Band gap on the k-point mesh and net spin moment per atom of crystals of space group P2/m from calculation

We calculated the band gap on the k-point mesh and net spin moment per atom of 10 crystals of space group P2/m using r2SCAN as implemented in VASP, and the results are collected in the following table. Structural relaxation preceded these calculations and was done with PBE+U. A gap below 0.1 eV counts as zero. The mean atomic mass given in the table follows from the composition alone and does not depend on the calculations.

| crystal | gap on the k-point mesh (eV) | mean atomic mass (u) | net moment per atom (μB) |
|---|---|---|---|
| RbCr2F7 | 2.64 | 32.2 | 0.00 |
| Fe3Pb2O5 | 1.42 | 66.2 | 0.00 |
| Na4Mn3FeO8 | 0.99 | 27.5 | 0.06 |
| Ba2Fe3O5 | 0.82 | 52.2 | 0.00 |
| Na5Ni9O16 | 0.15 | 30.0 | 0.17 |
| Cr3NiAg4O8 | 0.00 | 48.4 | 0.62 |
| Na4Cr3NiO8 | 0.00 | 27.2 | 0.62 |
| Mn4PdO5 | 0.00 | 40.6 | 0.00 |
| Ba4CrPb3O12 | 0.00 | 70.7 | 0.10 |
| VMn3Ag4O8 | 0.00 | 48.5 | 0.88 |

The net spin moment per atom tends to decrease as the band gap on the k-point mesh increases, so that crystals whose band gap on the k-point mesh is larger mostly show a smaller net spin moment per atom. This trend does not hold for every pair, however. Of Na5Ni9O16 and Mn4PdO5, Na5Ni9O16 has the larger band gap on the k-point mesh (0.15 eV against 0.00 eV), yet its net spin moment per atom (0.17 μB) is larger than that of Mn4PdO5 (0.00 μB). For the 3 crystals that contain nickel, the mean band gap on the k-point mesh amounts to 0.05 eV, whereas the other crystals have a mean of 0.84 eV.